Films that contain barium: ionisation energy and band gap

For 8 films that contain barium we calculated ionisation energy and band gap with HSE06@PBE, using GPAW, and collected the results in the table. These calculations start from structures that had already been relaxed with PBE.

```
crystal         crystal structure                     film  ionisation energy (eV)  band gap (eV)
BaTe(110)               rock salt                   12.5 Å                   4.330            2.0
Ba2SnO4(001)               I4/mmm                    6.7 Å                   4.833            3.6
BaS(001)                rock salt                   12.9 Å                   4.894            3.1
BaSe(110)               rock salt                   18.9 Å                   4.497            2.5
BaI2(010)                    Pnma                    5.4 Å                   7.385            5.2
BaCdSbF(100)               P4/nmm                    7.0 Å                   3.539            0.9
BaCaCl4(110)                    –  10 Å, Ca at the surface                   7.549            5.7
BaAg2S2(11-20)              P-3m1                    8.8 Å                   4.858            2.1
```

Crystals with a higher ionisation energy mostly have a larger band gap as well. BaS(001) and Ba2SnO4(001) go against this. The ionisation energy is 4.894 eV for BaS(001) and 4.833 eV for Ba2SnO4(001), while the band gap is 3.1 eV for BaS(001) and 3.6 eV for Ba2SnO4(001), so BaS(001) has the smaller band gap despite its higher ionisation energy. For the ionisation energy, the two ends of the table are BaCdSbF(100) at 3.539 eV and BaCaCl4(110) at 7.549 eV.